The table that follows gathers 11 crystals of space group C2/m together with their minimum direct gaps. The values are not measured but calculated, with G0W0@PBE as implemented in VASP. The atomic positions and cell shapes are those obtained by an earlier relaxation with PBE. The mean atomic mass is derived from the formula of each crystal and not from the calculations.

```
crystal    minimum direct gap (eV)  mean atomic mass (u)
Ba2TaBiO6                      3.5                    76
Sr2SnPbO6                      1.6                    60
Li2As3                         1.0                    48
Si3Ge2                         1.2                    46
ZrHfGe2O8                      3.0                    45
ZrSiSn2O8                      3.7                    40
Y2Si2O7                        6.9                    31
Li6Br3N                        3.9                    30
Si                             1.0                    28
Sc2Si2O7                       7.4                    23
Li2P3                          1.5                    21
```

The minimum direct gap gives little indication of the mean atomic mass here. The two do not appear to be related in any clear way. The 6 crystals that contain oxygen have a mean minimum direct gap of 4.4 eV, the others one of 1.7 eV.